# Refractive index at 193 nm, mean nearest-neighbour distance and formation energy computed for crystals that contain silver

Listed below are 6 crystals that contain silver together with their refractive index at 193 nm, mean nearest-neighbour distance and formation energy. All values were obtained from PBEsol calculations performed in VASP 6.6.1.

| crystal | refractive index at 193 nm | mean nearest-neighbour distance (Å) | formation energy (eV/atom) |
|---|---|---|---|
| GaCd2AgO4 (Ama2) | 1.91 | 1.989 | −1.081 |
| ScAg2AsS4 (P2/m) | 1.38 | 2.599 | −0.650 |
| Zr2Zn2Cu3AgSe8 (C2) | 1.90 | 2.427 | −0.581 |
| Ga4In3AgS8 (P4/m) | 1.85 | 2.427 | −0.538 |
| CuAgHgSiSe4 (I-4) | 1.95 | 2.403 | −0.255 |
| Ag3Sn (Imm2) | 0.98 | 2.880 | −0.010 |

In general, a higher refractive index at 193 nm is accompanied by a smaller mean nearest-neighbour distance, with some exceptions. One case that departs from this is CuAgHgSiSe4, whose refractive index at 193 nm of 1.95 exceeds the 1.91 of GaCd2AgO4, while its mean nearest-neighbour distance of 2.403 Å is larger than the 1.989 Å of GaCd2AgO4.

GaCd2AgO4 and Zr2Zn2Cu3AgSe8 have nearly the same refractive index at 193 nm (1.91 and 1.90) but clearly different values of the mean nearest-neighbour distance (1.989 Å and 2.427 Å). Of the crystals listed, CuAgHgSiSe4 has the highest refractive index at 193 nm (1.95) and Ag3Sn the lowest (0.98).